**Computed values of band gaps for crystals that contain zinc**

The table below lists the band gaps of 14 crystals that contain zinc, as calculated with PBEsol+D3 in GPAW. The underlying structures are those obtained from an earlier relaxation with PBE. The mean atomic mass is not a result of the calculations but follows directly from the chemical formula.

| crystal | band gap (eV) | mean atomic mass (u) |
|---|---|---|
| MgZnSi2N4 (Pc) | 3.31 | 25.24 |
| ZnSiN2 (Pna2_1) | 3.16 | 30.37 |
| MgZnSiGeN4 (P1) | 2.74 | 30.80 |
| ZnS (P6_3mc) | 1.91 | 48.72 |
| MgZnO2 (P3m1) | 1.48 | 30.42 |
| Zn7HgS8 (P3m1) | 1.44 | 57.17 |
| CaZn3Se4 (Amm2) | 1.19 | 69.01 |
| MgZn3O4 (Amm2) | 1.17 | 35.56 |
| Zn2As3I (C2/c) | 0.88 | 80.40 |
| MgZn2CdO4 (Cm) | 0.68 | 41.43 |
| Zn2CdTeS2 (Imm2) | 0.43 | 72.48 |
| BaZnPF (P4/nmm) | 0.37 | 63.17 |
| BaZnAsF (P4/nmm) | 0.22 | 74.16 |
| SrZn2Si2 (Imm2) | 0.00 | 54.91 |

As a rule, those crystals whose band gap is larger have a mean atomic mass that is lower. Not every crystal fits. Zn2As3I has a larger band gap than SrZn2Si2 (0.88 eV against 0.00 eV), but a higher mean atomic mass (80.40 u against 54.91 u). The band gap is largest for MgZnSi2N4, with 3.31 eV, and smallest for SrZn2Si2, with 0.00 eV. Those 3 crystals in the table that contain nitrogen average 3.07 eV in band gap, while the others average 0.89 eV.